### Calculated surface energy, ionisation energy and electron affinity of films with (100) faces

The table below lists the surface energy, ionisation energy and electron affinity of 16 films with (100) faces. All values were calculated with PBE in VASP.

```
crystal         crystal structure    film  surface energy (J/m²)  ionisation energy (eV)  electron affinity (eV)
Y2Si3N4O3(100)            P-42_1m   3.8 Å                  1.671                    5.04                   2.489
Mg3ZnO4(100)               I4/mmm   8.5 Å                  0.808                    4.83                   2.524
LaAgSO(100)                P4/nmm   8.2 Å                  0.748                    4.09                   2.712
NaBiSeS(100)               Pmn2_1   6.3 Å                  0.168                    4.48                   3.340
Si2GeSnC2(100)              I-4m2   3.5 Å                  0.750                    3.83                   3.708
Zn5Se3S2(100)               I-4m2   6.0 Å                  0.371                    5.73                   3.759
Pb6SeS5(100)                 C2/m   6.4 Å                  0.478                    4.34                   4.273
GaIn2Sb3(100)               I-4m2   6.9 Å                  0.398                    4.55                   4.340
Al2GaInN4(100)                I-4  11.5 Å                  2.418                    4.75                   4.368
GaAlP2(100)                 P-4m2   9.7 Å                  0.826                    5.51                   4.496
Ga2In3P5(100)               I-4m2   6.1 Å                  0.669                    5.16                   4.652
TiWO5(100)                 Pmn2_1   7.6 Å                  0.456                    6.92                   4.722
InHO2(100)                 Pmn2_1  13.3 Å                  1.093                    6.43                   4.909
Al2Ga3P5(100)               I-4m2   5.8 Å                  0.858                    5.52                   5.011
Cd3Br4F2(100)              I4/mmm  16.2 Å                  0.075                    7.15                   5.374
WO3(100)                   P4/ncc   8.0 Å                  0.782                    8.56                   6.695
```

The ionisation energy and the electron affinity tend to go together in this table: a higher ionisation energy usually comes with a larger electron affinity. Y2Si3N4O3(100) and Pb6SeS5(100) go against this trend. Y2Si3N4O3(100) has the higher ionisation energy of the two (5.04 eV against 4.34 eV), yet its electron affinity (2.489 eV) is smaller than that of Pb6SeS5(100) (4.273 eV).

WO3(100) has the highest ionisation energy in the table (8.56 eV), and Si2GeSnC2(100) the lowest (3.83 eV). With ionisation energies of 4.83 eV and 4.75 eV, Mg3ZnO4(100) and Al2GaInN4(100) are hardly different in this respect. Their electron affinities, 2.524 eV and 4.368 eV, are clearly apart.